### Table of Poisson's ratio and formation energy for crystals that contain boron

For 16 crystals that contain boron, PET-OMat-S calculations in UPET 0.3.1 yield the Poisson's ratio and formation energy shown in the table.

| crystal | structure | Poisson's ratio | formation energy (eV/atom) |
|---|---|---|---|
| FeNiB8 | C2/m | 0.273 | 0.05 |
| WB | I4_1/amd | 0.280 | -0.35 |
| Al2InBAs4 | P3m1 | 0.286 | -0.09 |
| Ta3NbB4 | Pm-3m | 0.245 | -0.66 |
| CoCuBC | Amm2 | 0.367 | 0.37 |
| Al3GaB2N6 | P3m1 | 0.297 | -0.93 |
| Sc3Al3Ga2In3BN12 | P3 | 0.301 | -0.81 |
| ScGaB2N4 | P-42m | 0.396 | -0.63 |
| FeCo3B2 | Fmm2 | 0.295 | -0.27 |
| AlGa2B3N6 | Cm | 0.265 | -0.65 |
| FeReB8 | C2/m | 0.216 | -0.09 |
| FeCoB | Amm2 | 0.287 | -0.28 |
| TbCoAgB2 | I-4m2 | 0.286 | -0.06 |
| FePtB2 | Pmc2_1 | 0.367 | -0.08 |
| CoNiB2 | P4/mmm | 0.415 | 0.01 |
| Ni2BC | C2/m | 0.353 | 0.17 |

CoCuBC has the highest formation energy in the table, at 0.37 eV/atom, and Al3GaB2N6 the lowest, at -0.93 eV/atom. In this set the Poisson's ratio does not follow the formation energy in any clear way. The 4 crystals that contain gallium have a mean formation energy of -0.76 eV/atom, the others -0.11 eV/atom.